## Calculated volume per atom and minimum optical phonon frequency for crystals that contain boron

The table lists volume per atom and minimum optical phonon frequency for 10 crystals that contain boron, calculated with PET-MAD-S 1.6+D3(BJ) in UPET 0.3.1.

| crystal | volume per atom (Å³) | min. optical phonon at Γ (cm⁻¹) |
|---|---|---|
| B2PN (P-4m2) | 8.5 | 278.8 |
| Al3GaB2N6 (P1) | 8.7 | 235.6 |
| InB5PN5 (Cm) | 12.6 | 35.0 |
| GaB5Sb3N3 (C2) | 18.2 | -80.9 |
| GaBN2 (P-4m2) | 8.3 | 345.7 |
| Al2BAsN4 (Cm) | 9.4 | 56.0 |
| AlB5Sb6 (Amm2) | 23.9 | -157.3 |
| ScAl3B2N6 (P1) | 9.1 | 241.5 |
| Al2In2BAs5 (Cm) | 22.4 | 52.0 |
| InB7N8 (Cm) | 11.6 | 33.1 |

As a rule, though not without exceptions, the volume per atom is smaller for crystals whose minimum optical phonon frequency is higher. The comparison of Al2In2BAs5 with InB7N8 runs against the tendency: the minimum optical phonon frequency of Al2In2BAs5 is higher (52.0 cm⁻¹ against 33.1 cm⁻¹), whereas its volume per atom is larger (22.4 Å³ against 11.6 Å³). The minimum optical phonon frequency ranges from -157.3 cm⁻¹ for AlB5Sb6 to 345.7 cm⁻¹ for GaBN2. A negative entry in the phonon frequency table marks an imaginary mode. Where such a mode appears, the structure is not stable in this form.